We ran rev-vdW-DF2 calculations in VASP for 8 films that contain germanium, and the table shows the resulting density of states near the Fermi level and work function. The geometries going into these calculations come from a prior relaxation with PBEsol.

| crystal | crystal structure | film | DOS within 0.2 eV of the Fermi level (states/eV per atom) | work function (eV) |
|---|---|---|---|---|
| Li2AgGe(110) | Heusler | 8.7 Å | 0.38 | 3.6 |
| TiGe2(100) | Fddd | 5.0 Å | 0.75 | 4.2 |
| ThCu2Ge2(100) | – | 8 Å, Cu at the surface | 0.51 | 4.3 |
| TaGe2(0001) | P6_222 | 11.2 Å | 0.72 | 4.5 |
| Ni2SiGe(010) | Pmc2_1 | 11.3 Å | 0.48 | 4.6 |
| Ge2SnPb(100) | Pmn2_1 | 6.6 Å | 0.39 | 4.8 |
| PdPtSiGe(100) | Pmn2_1 | 3.6 Å | 0.56 | 5.0 |
| Si2GeC(11-20) | P3m1 | 5.2 Å | 0.50 | 5.3 |

The work function spans from 3.6 eV for Li2AgGe(110) up to 5.3 eV for Si2GeC(11-20). In this table, work function and density of states near the Fermi level do not appear to be related in any clear way. The mean work function is 5.0 eV for the 3 crystals that contain silicon and 4.3 eV for all the others.